### Calculated surface energy and mean nearest-neighbour distance of films that contain selenium

This table holds calculated surface energy and mean nearest-neighbour distance of 10 films that contain selenium. Method: PET-MAD-S 1.6, program: UPET.

```
crystal           crystal structure    film  surface energy (J/m²)  mean nearest-neighbour distance (Å)
Cd3TeSe2(10-10)              P6_3mc   7.6 Å                   0.27                                 2.63
Hg2TeSe(11-20)                 P3m1   4.5 Å                   0.14                                 2.63
In2Se3(110)                    Imm2   3.9 Å                   0.34                                 2.52
In2CuAsSe2(100)               I-4m2   8.4 Å                   0.49                                 2.50
Zn3Te2Se(11-20)                P3m1   4.2 Å                   0.29                                 2.48
InCuSe2(100)                 Pmn2_1   8.3 Å                   0.35                                 2.44
Mg4TeSeS2(11-20)               P3m1   4.2 Å                   0.40                                 2.43
AlAgSe2(110)                  I-42d   8.5 Å                   0.43                                 2.41
Zr2SeC(11-20)                  R-3m   5.2 Å                   2.01                                 2.39
Cu2GeSe2S(100)                 Imm2  11.7 Å                   0.35                                 2.29
```

A smaller mean nearest-neighbour distance is mostly found in crystals whose surface energy is higher. The trend fails for In2CuAsSe2(100) against Cu2GeSe2S(100). Surface energy: 0.49 J/m² and 0.35 J/m². Mean nearest-neighbour distance: 2.50 Å and 2.29 Å. So In2CuAsSe2(100) has the higher surface energy, yet its mean nearest-neighbour distance is larger.